Calculated Young's modulus, lattice parameter a, effective electron mass and band gap for crystals of space group Pmm2 that contain arsenic

For 7 crystals of space group Pmm2 that contain arsenic we calculated Young's modulus, lattice parameter a, effective electron mass and band gap with PBEsol, using the unnamed code, and collected the results in the table.

```
crystal       Young's modulus (GPa)   a (Å)  electron mass (mₑ)  band gap (eV)
Al3BAsP3                      129.9  3.6948                0.39           0.65
Al2Ga4AsP5                    122.4  3.8791                0.36           1.33
Al4SbAsP2                      99.4  4.0221                0.27           0.45
Al6Sb3AsP2                     88.0  4.1395                0.26           0.79
Al2In2SbAsP2                   82.7  4.1808                0.10           0.67
Al2In4AsP5                     90.0  4.0766                0.10           1.06
AlGa3SbAs3                     97.0  4.0899                0.04           0.33
```

- For the Young's modulus, the two ends of the table are Al2In2SbAsP2 at 82.7 GPa and Al3BAsP3 at 129.9 GPa.
- In most pairs, the crystal with the larger lattice parameter a has the lower Young's modulus.
- AlGa3SbAs3 and Al2In4AsP5 go against this. The lattice parameter a is 4.0899 Å for AlGa3SbAs3 and 4.0766 Å for Al2In4AsP5, while the Young's modulus is 97.0 GPa for AlGa3SbAs3 and 90.0 GPa for Al2In4AsP5, so AlGa3SbAs3 has the higher Young's modulus despite its larger lattice parameter a.
- For the 4 crystals that contain antimony, the mean Young's modulus is 91.8 GPa. For all other crystals it is 114.1 GPa.